# A comparison of formation energy and volume per atom across crystals that contain magnesium

This table collects calculated formation energy and volume per atom for 18 crystals that contain magnesium. The calculations were carried out in UPET 0.3.1 with PET-MAD-S 1.6.

```
crystal,formation energy (eV/atom),volume per atom (Å³)
MgHgTe2 (Imma),-0.5032,27.7
MgZn2AsP (P3m1),-0.4454,18.2
Mg4ClF7 (Pm),-3.5085,13.7
Mg3Te2Se (C2/m),-1.1254,24.3
SrMgCl4 (P4/mmm),-2.3038,24.7
Mg4CdHg5Te10 (C2),-0.5965,34.7
MgCuPCl (I-4m2),-0.5870,18.2
Mg6TeSe2S3 (P3m1),-1.4822,25.5
LiMgAgSn (F-43m),-0.2656,18.6
Mg14AlGa (P-6m2),-0.0046,21.6
Mg6AlSn (P-6m2),-0.0585,21.4
MgSnSb2 (R3m),-0.1732,34.8
Mg6Sb3As (Cm),-0.5480,24.9
Na4MgTe2BrCl (I4mm),-1.3796,26.3
K2Mg2SbP (P3m1),-0.5343,34.8
Mg5TeSe4 (I-4m2),-1.3841,27.7
Mg6SeS5 (P31m),-1.6433,23.3
MgAg2GeTe4 (I-4),-0.3437,31.9
```

Knowing the volume per atom of a crystal in this table does not say much about its formation energy. Looking at the formation energy, the two ends of the range are Mg14AlGa at -0.0046 eV/atom and Mg4ClF7 at -3.5085 eV/atom.